### Calculated band gaps of crystals that contain oxygen

Listed here are band gaps for 10 crystals that contain oxygen. The values were obtained from calculations with r2SCAN in VASP. Structural relaxation had been carried out separately, with PBE, prior to these calculations. The mean atomic mass is not a calculated result. It follows directly from the chemical formula.

```
crystal             mean atomic mass (u)  band gap (eV)
TiSiO4 (Pmc2_1)                    23.32            4.0
Sc2O3 (R-3c)                       27.58            4.7
V2O3 (Ia-3)                        29.98            0.0
Ca2NbFeO6 (P4/mmm)                 32.49            0.0
Sr2MnFeO6 (Fm-3m)                  38.20            0.0
Na2TaNbO6 (R3)                     41.58            3.1
LiTaNbAgO6 (C2)                    48.47            2.7
CsHf2InO6 (P4/mmm)                 70.07            0.5
ZrSnPb2O6 (Pmm2)                   72.03            2.7
TaSn2BiO6 (Fm-3m)                  72.33            0.7
```

Across the table, the mean atomic mass shows no clear dependence on the band gap.

The synthesis of all of these crystals is not shown to be possible by such calculations. Some exist only on paper.